I calculated the band gap and surface energy of 8 films with (11-20) faces with r2SCAN, using the unnamed plane-wave code, and put the results in the table below.

<table>
<tr><th>crystal</th><th>crystal structure</th><th>film</th><th>band gap (eV)</th><th>surface energy (J/m²)</th></tr>
<tr><td>ZnSe(11-20)</td><td>wurtzite</td><td>8.0 Å</td><td>2.7</td><td>0.4</td></tr>
<tr><td>Zn2BeTeSe2(11-20)</td><td>P3m1</td><td>6.0 Å</td><td>2.2</td><td>0.4</td></tr>
<tr><td>Zn2SeS(11-20)</td><td>P3m1</td><td>5.8 Å</td><td>3.0</td><td>0.4</td></tr>
<tr><td>CsCd4P3(11-20)</td><td>R-3m</td><td>10.9 Å</td><td>0.5</td><td>0.5</td></tr>
<tr><td>ThPb(11-20)</td><td>R-3m</td><td>5.2 Å</td><td>0.0</td><td>0.9</td></tr>
<tr><td>Mo2O3(11-20)</td><td>R-3c</td><td>9.3 Å</td><td>0.0</td><td>2.2</td></tr>
<tr><td>ScInN2(11-20)</td><td>R-3m</td><td>6.5 Å</td><td>0.3</td><td>2.2</td></tr>
<tr><td>MoN(11-20)</td><td>P6_3/mmc</td><td>7.0 Å</td><td>0.0</td><td>2.6</td></tr>
</table>

The mean surface energy is 0.4 J/m² among the 3 crystals that contain selenium, against 1.7 J/m² among those that don't. The band gap and the surface energy run against each other fairly well: a larger band gap mostly means a lower surface energy, with some exceptions. One case that doesn't fit is ScInN2(11-20) compared with ThPb(11-20). The band gap of ScInN2(11-20) is 0.3 eV and that of ThPb(11-20) is 0.0 eV, but the surface energy of ScInN2(11-20) (2.2 J/m²) is higher than the 0.9 J/m² of ThPb(11-20).